The following table contains calculated values: the mean nearest-neighbour distance, density of states near the Fermi level and density of 13 crystals that contain nickel, obtained with AM05 in VASP 6.6.1.

```
crystal       structure  mean nearest-neighbour distance (Å)  DOS within 0.2 eV of the Fermi level (states/eV per atom)  density (g/cm³)
NiSi2          fluorite                                 2.33                                                       0.30            4.907
Al2Ni3Cu          P-6m2                                 2.37                                                       0.47            7.063
YNi2P2           I4/mmm                                 2.38                                                       0.30            6.567
NiMoSi     half-Heusler                                 2.39                                                       1.19            7.188
CaNi2P2          I4/mmm                                 2.40                                                       0.42            5.292
TiNiSi2          Pmn2_1                                 2.40                                                       0.35            5.355
TaNiSi2          Pmn2_1                                 2.41                                                       0.51            9.484
LaNi2P2          I4/mmm                                 2.44                                                       0.36            7.136
Co2Ni5Pt         P4/mmm                                 2.46                                                       1.46           11.444
Al3CoNiCu          Amm2                                 2.47                                                       0.44            6.085
SrNi2Ge2         I4/mmm                                 2.53                                                       0.64            6.711
Al3Ni              Cmmm                                 2.62                                                       0.40            4.181
NiAu               R-3m                                 2.64                                                       1.30           15.294
```

On the whole, the crystals with the higher density are also those with the higher density of states near the Fermi level. Compare YNi2P2 with Al3Ni. The density is higher for YNi2P2 (6.567 g/cm³, against 4.181 g/cm³), while the density of states near the Fermi level of YNi2P2 is lower (0.30 states/eV per atom, against 0.40 states/eV per atom). Likewise, LaNi2P2 has a higher density than Al3CoNiCu, 7.136 g/cm³ as opposed to 6.085 g/cm³, but its density of states near the Fermi level of 0.36 states/eV per atom is lower than that of Al3CoNiCu, which is 0.44 states/eV per atom.